Calculated values of volume per atom, band gap and density follow for 11 crystals of space group I-42d. Method: rev-vdW-DF2. Program: CP2K 2026.2. Mean atomic mass is taken from the formula rather than calculated.

| crystal | volume per atom (Å³) | band gap (eV) | mean atomic mass (u) | density (g/cm³) |
|---|---|---|---|---|
| InAuTe2 | 34.5 | 0.0 | 142 | 6.8 |
| SiTe2 | 33.4 | 0.7 | 94 | 4.7 |
| AuBS2 | 16.0 | 1.3 | 68 | 7.0 |
| CdGeP2 | 23.2 | 0.5 | 62 | 4.4 |
| ZnSnP2 | 23.4 | 0.6 | 62 | 4.4 |
| SnO2 | 21.7 | 2.2 | 50 | 3.8 |
| GaCuS2 | 19.1 | 0.4 | 49 | 4.3 |
| ScInN2 | 15.3 | 1.8 | 47 | 5.1 |
| InBN2 | 9.8 | 1.7 | 38 | 6.5 |
| SiS2 | 21.5 | 2.8 | 31 | 2.4 |
| CO2 | 7.7 | 7.8 | 15 | 3.2 |

- Of the crystals listed, InAuTe2 has the largest volume per atom (34.5 Å³). The smallest belongs to CO2 (7.7 Å³).
- As a rule, though with exceptions, a crystal with a higher mean atomic mass here also has a larger volume per atom.
- AuBS2 goes against this. Its mean atomic mass is higher than that of SnO2 (68 u against 50 u), yet its volume per atom is smaller (16.0 Å³ against 21.7 Å³).
- ScInN2 is another exception. It has the higher mean atomic mass (47 u against 31 u for SiS2), yet its volume per atom is smaller, at 15.3 Å³ against 21.5 Å³.